The lattice parameter a and band gap on the k-point mesh of 10 crystals of space group Imma that contain fluorine were computed at the PBE+U level with VASP. The table below collects the results. A gap below 0.1 eV counts as zero.

| crystal | a (Å) | gap on the k-point mesh (eV) |
|---|---|---|
| NaLiFeF4 | 6.370 | 3.30 |
| CsBeNiF6 | 6.577 | 1.89 |
| KMgNiF6 | 7.146 | 2.16 |
| Li2MgNiF7 | 7.181 | 2.31 |
| RbVPtF6 | 7.312 | 0.60 |
| CsZnCoF6 | 7.332 | 1.37 |
| MgCrCu2F7 | 7.400 | 0.51 |
| ScFeAg2F7 | 7.574 | 1.28 |
| InCoAg2F7 | 7.619 | 1.10 |
| CsTiMnF6 | 7.642 | 0.00 |

Of all entries, the band gap on the k-point mesh of NaLiFeF4 was largest (3.30 eV), and that of CsTiMnF6 was smallest (0.00 eV). Crystals with a larger band gap on the k-point mesh mostly had a smaller lattice parameter a. Li2MgNiF7 and CsBeNiF6 did not follow this tendency. Li2MgNiF7 had the larger band gap on the k-point mesh of the two (2.31 eV against 1.89 eV), but its lattice parameter a of 7.181 Å was larger than the 6.577 Å of CsBeNiF6. Of the entries, 3 contain nickel. Their mean band gap on the k-point mesh was 2.12 eV, compared with 1.17 eV for the others.